**Crystals of space group I4/mmm: calculated band gaps**

Here we compare 7 crystals of space group I4/mmm in terms of their band gaps. The values were computed with r2SCAN+rVV10, using VASP 6.6.1. Before these calculations, all structures were relaxed with PBEsol. It should be kept in mind that the mean atomic mass follows from the formula alone and is not a computed result.

```
crystal    mean atomic mass (u)  band gap (eV)
Mg2ZnN2                    28.4          0.683
Sr2ZnN2                    53.7          1.103
Ba2ZnN2                    73.6          0.631
NiCu2                      61.9          0.000
LuNi2GeB2                  64.4          0.000
Ca2ZnN2                    34.7          0.919
LuOs2Si2                  122.3          0.000
```

Along Mg2ZnN2 0.683 eV, Ca2ZnN2 0.919 eV, Sr2ZnN2 1.103 eV, Ba2ZnN2 0.631 eV, in which one element descends its group of the periodic table, the band gap moves up and down rather than in one direction. Crystals with a larger band gap mostly show a lower mean atomic mass, even if a few do not follow this pattern.

A counterexample is provided by Sr2ZnN2 and Mg2ZnN2. With a band gap of 1.103 eV, Sr2ZnN2 lies above Mg2ZnN2 at 0.683 eV, but its mean atomic mass, at 53.7 u, is higher than the 28.4 u found for Mg2ZnN2. Averaged over the 4 crystals that contain zinc, the band gap is 0.834 eV, compared with 0.000 eV for the remaining ones.